The surface energy and mean nearest-neighbour distance of films that contain selenium from calculations

In this section we compare 12 films that contain selenium. With MACE-MPA-0 in MACE 0.3.16, we calculate their surface energy and mean nearest-neighbour distance, which the table lists.

\begin{tabular}{lrrrr}
\hline
crystal & crystal structure & film & surface energy (J/m²) & mean nearest-neighbour distance (Å) \\
\hline
FeAsSe(110) & P2\_1/c & 11.8 Å & 1.3 & 2.2985 \\
ZnNiSe2(11-20) & R-3m & 7.2 Å & 0.5 & 2.4109 \\
Cu2GeSe3(010) & Imm2 & 11.7 Å & 0.3 & 2.3822 \\
HfSe2(001) & P2\_1/c & 6.5 Å & 0.2 & 2.5447 \\
Rb2Se(110) & antifluorite & 17.2 Å & 0.2 & 3.4533 \\
ZnCd2TeSe2(11-20) & P3m1 & 4.4 Å & 0.2 & 2.5502 \\
SnSe(110) & rock salt & 12.6 Å & 0.2 & 2.8152 \\
Sn3TeSeS(11-20) & P3m1 & 4.2 Å & 0.1 & 2.7455 \\
MnZn4Se5(11-20) & R3m & 6.1 Å & 0.4 & 2.4410 \\
MgCd2Te2Se(11-20) & P3m1 & 6.7 Å & 0.2 & 2.7039 \\
CdSn2Te2Se(010) & P2\_1/m & 4.4 Å & 0.1 & 2.8285 \\
Y2SeC(11-20) & R-3m & 3.7 Å & 1.0 & 2.3920 \\
\hline
\end{tabular}

Most crystals follow one pattern here: the higher the surface energy, the smaller the mean nearest-neighbour distance. The trend breaks for Rb2Se(110) and Sn3TeSeS(11-20). Although the surface energy of Rb2Se(110) is higher (0.2 J/m², compared with 0.1 J/m² for Sn3TeSeS(11-20)), the mean nearest-neighbour distance of Rb2Se(110) is larger (3.4533 Å, compared with 2.7455 Å). The mean nearest-neighbour distance ranges from 2.2985 Å for FeAsSe(110) up to 3.4533 Å for Rb2Se(110).